### Maximum zone-centre phonon frequency without LO shift, lattice parameter a and minimum optical phonon frequency of crystals of space group I-4 that contain sulfur

Listed below are 8 crystals of space group I-4 that contain sulfur with their maximum zone-centre phonon frequency without LO shift, lattice parameter a and minimum optical phonon frequency, all calculated with PET-OMat-S+D3(BJ) using UPET.

| crystal | max. phonon at Γ, no LO shift (cm⁻¹) | a (Å) | min. optical phonon at Γ (cm⁻¹) |
|---|---|---|---|
| YPS4 | 537 | 6.20 | 83 |
| CsZnPS4 | 491 | 6.95 | 17 |
| Ga4SeC2S | 691 | 5.15 | 103 |
| LiGeBS4 | 666 | 5.49 | 116 |
| ZnAgPS4 | 523 | 5.70 | 53 |
| In4SeC2S | 605 | 5.64 | 62 |
| LaPS4 | 544 | 7.10 | 49 |
| Al4SeC2S | 763 | 5.09 | 159 |

In general, the minimum optical phonon frequency is lower where the lattice parameter a is larger. YPS4 has a larger lattice parameter a than ZnAgPS4, 6.20 Å against 5.70 Å. Its minimum optical phonon frequency is nevertheless higher, 83 cm⁻¹ against 53 cm⁻¹.